**Computed elastic constant C11, minimum optical phonon frequency and maximum zone-centre phonon frequency without LO shift for crystals of three elements**

The table lists the elastic constant C11, minimum optical phonon frequency and maximum zone-centre phonon frequency without LO shift of 7 crystals of three elements, calculated with revPBE in SIESTA.

| crystal | structure | C11 (GPa) | min. optical phonon at Γ (cm⁻¹) | max. phonon at Γ, no LO shift (cm⁻¹) |
|---|---|---|---|---|
| Pb2SeS | P3m1 | 58 | 29.8 | 189 |
| Al3As2P | P3m1 | 134 | 70.6 | 420 |
| SnSiO3 | cubic perovskite | 272 | 83.7 | 549 |
| TiMoN2 | P-3m1 | 511 | 218.1 | 581 |
| ScGaO3 | cubic perovskite | 189 | -214.4 | 586 |
| TiTaC2 | P4/mmm | 563 | 233.9 | 618 |
| YAlN2 | P3m1 | 191 | 170.1 | 689 |

TiTaC2 and Pb2SeS mark the two ends of the elastic constant C11 range, at 563 GPa and 58 GPa respectively. Minimum optical phonon frequency and elastic constant C11 are positively correlated in this set: crystals whose minimum optical phonon frequency is higher mostly have a higher elastic constant C11. Compared with ScGaO3, Pb2SeS combines a higher minimum optical phonon frequency (29.8 cm⁻¹ versus -214.4 cm⁻¹) with a lower elastic constant C11 (58 GPa versus 189 GPa), contrary to the tendency stated above. In the table, negative phonon frequencies stand for imaginary frequencies. Where they occur, the structure is not stable in the given form.